We calculated the elastic constant C44, elastic constant C13, lattice parameter a and Young's modulus of 7 crystals of space group P3m1 that contain sulfur with rev-vdW-DF2, using CP2K 2026.2, and collect the results here.

```
crystal    C44 (GPa)  C13 (GPa)   a (Å)  Young's modulus (GPa)
CdHgS2          11.4      39.65  4.2058                  38.47
ZrHfSe2S2       12.3      10.77  3.6910                  65.17
HfSnS4           8.3      11.61  3.6709                  56.07
PtSnS4          11.7      18.70  3.6497                  64.58
TaPtSnS6        16.2      19.83  3.5527                  73.29
NbMoSe3S         9.7      12.25  3.3606                  69.62
MoSeS           14.5      30.64  3.2663                  77.74
```

In general, crystals with a larger lattice parameter a have a lower Young's modulus, although the relation is only approximate. One exception is ZrHfSe2S2, with a lattice parameter a of 3.6910 Å and a Young's modulus of 65.17 GPa, compared with HfSnS4, with a lattice parameter a of 3.6709 Å and a Young's modulus of 56.07 GPa. Its lattice parameter a is larger, but its Young's modulus is higher. The mean lattice parameter a is 3.4393 Å for the 3 crystals that contain selenium and 3.7698 Å for all others. The lattice parameter a is largest for CdHgS2, with 4.2058 Å, and smallest for MoSeS, with 3.2663 Å.